Calculated band gaps of crystals of two elements

The table lists the calculated band gaps of 10 crystals of two elements, obtained at the LDA level with GPAW with local orbitals. All crystal structures had been relaxed beforehand using r2SCAN+D3(BJ). No calculation was needed for the mean atomic mass, which followed from each formula.

```
crystal  structure  band gap (eV)  mean atomic mass (u)
HgF      rock salt            0.0                109.79
PI5         P4/nmm            0.0                110.91
TiSe2    CdI2 type            0.0                 68.60
TiTe2    CdI2 type            0.0                101.02
InSe           R3m            0.2                 96.90
HgSe        P3_221            0.7                139.78
HfS2     CdI2 type            0.8                 80.87
AlSe         P-6m2            1.2                 52.98
SnS2          Ibam            1.9                 60.94
H2O         P4_2nm            5.5                  6.00
```

Broadly, the crystals with the higher mean atomic masses were those with the smaller band gaps. Not every pair followed this tendency. HgSe had the higher mean atomic mass (139.78 u against 68.60 u for TiSe2), yet its band gap was larger: 0.7 eV against 0.0 eV. Measured band gaps are usually larger than those calculated with LDA.